Calculated density and Young's modulus of crystals that contain zinc

For this entry we calculated the density and Young's modulus of 7 crystals that contain zinc, using r2SCAN+rVV10 as implemented in the unnamed code.

```json
[
  {"crystal": "Mg3ZnO4", "structure": "P4/mmm", "density (g/cm³)": 4.495, "Young's modulus (GPa)": 294.40},
  {"crystal": "Mg3ZnO4", "structure": "Cmmm", "density (g/cm³)": 4.499, "Young's modulus (GPa)": 287.42},
  {"crystal": "ZnO", "structure": "P4_2/mnm", "density (g/cm³)": 5.527, "Young's modulus (GPa)": 90.69},
  {"crystal": "ZrZnF6", "structure": "Fm-3m", "density (g/cm³)": 3.466, "Young's modulus (GPa)": 90.40},
  {"crystal": "Zn3Hg3TeSe3S2", "structure": "P31m", "density (g/cm³)": 6.715, "Young's modulus (GPa)": 51.75},
  {"crystal": "HfZnGe2O5", "structure": "P3m1", "density (g/cm³)": 5.864, "Young's modulus (GPa)": 48.78},
  {"crystal": "ZnCoTe2", "structure": "P-4m2", "density (g/cm³)": 6.010, "Young's modulus (GPa)": 33.10}
]
```

There is a rough trend in the table: a higher density mostly comes with a lower Young's modulus. Take Mg3ZnO4 (Cmmm) (density 4.499 g/cm³, Young's modulus 287.42 GPa) and ZrZnF6 (density 3.466 g/cm³, Young's modulus 90.40 GPa). The first has the higher density, but its Young's modulus is higher, which goes against the trend. No crystal in the table has a density above that of Zn3Hg3TeSe3S2 (6.715 g/cm³) or below that of ZrZnF6 (3.466 g/cm³).